Calculated shear moduli of crystals that contain lead

Consider the 16 crystals that contain lead in the table below, whose shear moduli have been obtained from r2SCAN calculations run in the unnamed plane-wave code. Unlike the other columns, the mean atomic mass needs no calculation of this kind, since it follows from the formula.

| crystal | structure | mean atomic mass (u) | shear modulus (GPa) |
|---|---|---|---|
| SrGe2PbO6 | P4/mmm | 53.6 | 128.16 |
| Si2GePb3C6 | P31m | 68.5 | 98.71 |
| SrSn2PbO6 | Fm-3m | 62.8 | 96.89 |
| GaPb2SbO6 | P4/mmm | 70.2 | 95.69 |
| GePbC2 | P3m1 | 76.0 | 94.36 |
| HfPbO3 | cubic perovskite | 86.7 | 93.83 |
| RuPbO3 | cubic perovskite | 71.3 | 84.35 |
| Sr2ZrPbO6 | Fm-3m | 57.0 | 78.16 |
| LiRePb2O6 | Fm-3m | 70.4 | 42.55 |
| Si2Ge4SnPb | Cm | 84.1 | 42.54 |
| Lu3PbS4 | Pm-3m | 107.5 | 42.49 |
| NbGaPb2O6 | Amm2 | 67.3 | 40.93 |
| PtPb | NiAs type | 201.1 | 34.36 |
| ZnCu2PbSe2S2 | Fmm2 | 77.7 | 22.68 |
| GePb2C | P-4m2 | 124.8 | 19.93 |
| SnPb5O8 | P4_22_12 | 91.6 | 12.33 |

Broadly speaking, the crystals with a higher shear modulus are those with a lower mean atomic mass, though the link is a tendency rather than a rule. One exception is HfPbO3 compared with NbGaPb2O6. Its shear modulus of 93.83 GPa exceeds the 40.93 GPa of NbGaPb2O6, while its mean atomic mass of 86.7 u is higher than the 67.3 u of NbGaPb2O6. For the 3 crystals that contain strontium, the shear modulus averages 101.07 GPa, whereas the remaining crystals have a mean of 55.75 GPa.